Computed maximum atomic spin moment and density of states near the Fermi level of crystals that contain gallium

We calculated the maximum atomic spin moment and density of states near the Fermi level of 6 crystals that contain gallium with revTPSS, using VASP, and collected the results in the table below. All calculations used structures previously relaxed with PBEsol.

| crystal | structure | max. spin moment of an atom (μB) | DOS within 0.2 eV of the Fermi level (states/eV per atom) |
|---|---|---|---|
| MnGa2GeO6 | P-6m2 | 4.0 | 0.094 |
| MnGa2PbO6 | P-6m2 | 3.6 | 0.120 |
| Mn3Ga2Co3 | P-4m2 | 3.0 | 0.794 |
| Mn3Ga | I4/mmm | 2.8 | 0.745 |
| GaFe2Au | Heusler | 2.5 | 0.827 |
| GaFe2Co | Heusler | 2.2 | 0.924 |

Among these crystals, the maximum atomic spin moment was largest for MnGa2GeO6, with 4.0 μB, and smallest for GaFe2Co, with 2.2 μB. Crystals with a larger maximum atomic spin moment mostly showed a lower density of states near the Fermi level. The comparison of Mn3Ga2Co3 with Mn3Ga ran counter to this: a maximum atomic spin moment of 3.0 μB against 2.8 μB came with a density of states near the Fermi level of 0.794 states/eV per atom against 0.745 states/eV per atom, so the density of states near the Fermi level of Mn3Ga2Co3 was higher.